**Table of density and volume per atom for crystals of two elements**

This table holds calculated density and volume per atom for 8 crystals of two elements. The calculations used PBE and were run in the unnamed code. Unlike the other columns, the mean atomic mass follows from the formula alone and needs no calculation.

```
crystal,mean atomic mass (u),density (g/cm³),volume per atom (Å³)
Ir4Ru (P6_3/mmc),174.0,20.1,14.39
Si4N (P6/mmm),25.3,2.7,15.67
Si3S2 (P-3m1),29.7,2.9,17.18
Pd4B (P4/mmm),87.3,7.7,18.95
GaSb (WC type),95.7,6.2,25.56
SnCl (Pmmm),77.1,4.6,27.93
SiPb (wurtzite),117.6,6.3,30.91
HfGe3 (ReO3 type),99.1,4.7,35.12
```

Of the crystals in the table, Ir4Ru has the highest density, at 20.1 g/cm³, and Si4N has the lowest density, at 2.7 g/cm³. Where the mean atomic mass is higher, the density is mostly higher too.

The tendency does not hold for HfGe3 and Pd4B. With 99.1 u against 87.3 u, HfGe3 has the higher mean atomic mass, but its density, 4.7 g/cm³, is lower than that of Pd4B, 7.7 g/cm³. More room per atom makes HfGe3 the less dense crystal. With 35.12 Å³ against 18.95 Å³ for Pd4B, the volume outweighs the heavier atoms of HfGe3.